# Formation energy and shear modulus for a set of crystals of three elements

This table gives calculated formation energy and shear modulus for 11 crystals of three elements. The method is BEEF-vdW, and the calculations were done in VASP.

```
crystal	structure	formation energy (eV/atom)	shear modulus (GPa)
ScAuTe2	R-3m	-0.72	10
CuInS2	P-4m2	-0.54	24
TaSi3Ge4	P-43m	0.43	26
Y3InO	Pm-3m	-1.44	46
Y3GaO	Pm-3m	-1.43	47
Fe2CoSn	F-43m	0.02	59
InFeCo2	Heusler	0.07	62
ZnFeCo2	Heusler	-0.04	67
LuGaO3	cubic perovskite	-2.34	98
RuGeO4	Cmmm	-1.23	103
W2SiGe3	Amm2	0.04	148
```

Sorted by shear modulus, the crystals show no orderly pattern in their formation energies.